### Table of surface energy and work function for films with (11-20) faces

Below are surface energy and work function of 10 films with (11-20) faces. All values were calculated with PBE in CP2K.

| crystal | crystal structure | film | surface energy (J/m²) | work function (eV) |
|---|---|---|---|---|
| Ta2AsP(11-20) | P-6m2 | 10.1 Å | 2.3 | 4.4 |
| InAuSn(11-20) | P3m1 | 3.7 Å | 0.5 | 4.3 |
| Ru(11-20) | hcp | 6.8 Å | 3.4 | 4.6 |
| HfTiH4(11-20) | R-3m | 6.6 Å | 1.6 | 3.0 |
| ZrRuN2(11-20) | R-3m | 10.0 Å | 2.7 | 4.0 |
| ZrHf3(11-20) | P-6m2 | 6.4 Å | 1.8 | 3.2 |
| WN2(11-20) | P6_3/mmc | 5.9 Å | 3.3 | 3.9 |
| RhAgO2(11-20) | R-3m | 4.7 Å | 1.3 | 4.5 |
| Ag3Au(11-20) | R-3m | 7.4 Å | 0.9 | 4.4 |
| TaWMo(11-20) | P3m1 | 4.5 Å | 2.9 | 4.5 |

Sorting by work function gives no clear trend in surface energy.